**Density and mean nearest-neighbour distance across crystals of space group P3m1**

Calculations with PBEsol in GPAW gave the density and mean nearest-neighbour distance listed here. The table holds 16 crystals of space group P3m1. Unlike the other columns, the mean atomic mass is not computed. The formula gives it.

| crystal | mean atomic mass (u) | density (g/cm³) | mean nearest-neighbour distance (Å) |
|---|---|---|---|
| NaPTeSe | 65.13 | 3.5 | 2.56 |
| Ru2SiGe | 75.71 | 9.7 | 2.53 |
| InCuAgPd3 | 100.92 | 11.0 | 2.66 |
| Ta3Ga2Mo3C4 | 84.85 | 11.3 | 2.24 |
| Ge2Sn4Te3Se3 | 103.32 | 6.4 | 2.90 |
| BaInAuAs2 | 119.79 | 7.3 | 2.77 |
| CuAg | 85.71 | 10.0 | 2.60 |
| AlGa4InAs6 | 72.52 | 5.1 | 2.48 |
| MoSiC2 | 37.01 | 5.4 | 1.93 |
| OsPbAsP | 125.83 | 8.9 | 2.42 |
| Pt4TeSe4S3 | 110.00 | 9.3 | 2.46 |
| Hg2SiGeN4 | 69.74 | 8.9 | 1.90 |
| Ce2YScO6 | 51.01 | 6.3 | 2.23 |
| ZnBeS2 | 34.63 | 3.4 | 2.16 |
| Zn2HgS3 | 71.25 | 5.6 | 2.36 |
| ZrSi5C6 | 25.31 | 3.7 | 1.92 |

The mean nearest-neighbour distance ranges from 1.90 Å for Hg2SiGeN4 to 2.90 Å for Ge2Sn4Te3Se3. There is a tendency here. A larger mean nearest-neighbour distance mostly means a higher mean atomic mass. The tendency does not hold for NaPTeSe and Ta3Ga2Mo3C4. The mean nearest-neighbour distance is 2.56 Å for NaPTeSe and 2.24 Å for Ta3Ga2Mo3C4. The mean atomic mass is 65.13 u for NaPTeSe and 84.85 u for Ta3Ga2Mo3C4, so lower for NaPTeSe. Compare Hg2SiGeN4 and ZrSi5C6. The mean nearest-neighbour distance is almost equal (1.90 Å, 1.92 Å). The mean atomic mass is not (69.74 u, 25.31 u).